Calculated change in volume per atom and density of states near the Fermi level of point defects in crystals that contain oxygen

I used VASP with r2SCAN to calculate the change in volume per atom and density of states near the Fermi level of 10 point defects in crystals that contain oxygen, and the table lists the results.

| crystal | crystal structure | defect | change in volume (%) | DOS within 0.4 eV of the Fermi level (states/eV per atom) |
|---|---|---|---|---|
| Y3TiO6 | P-62m | 16.7% P | 10.82 | 0.0 |
| RuO2 | P4_2/mnm | Br-doped, cell of 24 atoms | 5.69 | 0.6 |
| VO2 | P4_2/mnm | 12.5% W | 3.32 | 0.3 |
| ZnCuO2 | R3m | 14.3% In | 2.75 | 0.5 |
| WO2 | rutile | 12.5% N | 1.22 | 0.3 |
| KRu2BiO6 | Imm2 | 8.33% N | 0.48 | 0.3 |
| BaMoO3 | cubic perovskite | 4.17% N | -0.04 | 0.4 |
| IrO2 | P4_2/mnm | Ru-doped, cell of 24 atoms | -0.39 | 0.5 |
| CsO2 | I4/mmm | Rb-doped, cell of 24 atoms | -2.01 | 1.5 |
| La2BiO2 | I4/mmm | 25% Lu | -4.61 | 0.1 |

The density of states near the Fermi level ranges from 0.0 states/eV per atom for Y3TiO6 with 16.7% P to 1.5 states/eV per atom for Rb-doped CsO2. Across this set, the change in volume per atom gives no reliable indication of the density of states near the Fermi level.